# Density and volume per atom for a set of crystals with the diamond structure

For 7 crystals with the diamond structure, the table gives density and volume per atom. The values come from RPBE calculations that I run in the unnamed code. RPBE usually gives volumes slightly larger than measured, and so densities slightly too low.

| crystal | density (g/cm³) | volume per atom (Å³) |
|---|---|---|
| Mg | 0.95 | 42.3 |
| Sn | 5.16 | 38.2 |
| Cu | 5.23 | 20.2 |
| Co | 6.37 | 15.4 |
| Tl | 6.89 | 49.3 |
| Hf | 8.05 | 36.8 |
| Ru | 8.12 | 20.7 |

In this table, the volume per atom does not follow the density in any clear way. The density follows from the mean atomic mass over the volume per atom. In u and Å³, a factor of 1.6605 converts the result to g/cm³.

The density hardly separates Hf (8.05 g/cm³) from Ru (8.12 g/cm³), while the volume per atom does: 36.8 Å³ for Hf, 20.7 Å³ for Ru. Of all the crystals here, Ru comes out with the highest density (8.12 g/cm³), while Mg has the lowest (0.95 g/cm³).